Calculated values of effective hole mass and mean nearest-neighbour distance are reported here for 9 sheets that contain sulfur. All calculations used PBEsol as implemented in GPAW 26.7.0.

| crystal | hole mass (mₑ) | mean nearest-neighbour distance (Å) |
|---|---|---|
| Pb4TeSeS2 | 0.20 | 2.761 |
| Sn4SeS7 | 0.47 | 2.579 |
| Hf3TeSeS4 | 0.22 | 2.579 |
| GaIn3Se3S | 0.29 | 2.524 |
| ZrTiSn2S8 | 0.62 | 2.463 |
| WMoSe3S | 0.54 | 2.455 |
| Ga2SeS | 3.20 | 2.408 |
| WS2 | 0.41 | 2.400 |
| PdPtS4 | 0.95 | 2.374 |

A larger effective hole mass mostly goes with a smaller mean nearest-neighbour distance in this table. Compared with WS2, ZrTiSn2S8 has a larger effective hole mass (0.62 mₑ against 0.41 mₑ) but a larger mean nearest-neighbour distance (2.463 Å against 2.400 Å), contrary to the tendency. The largest mean nearest-neighbour distance in the table belongs to Pb4TeSeS2 (2.761 Å), the smallest to PdPtS4 (2.374 Å).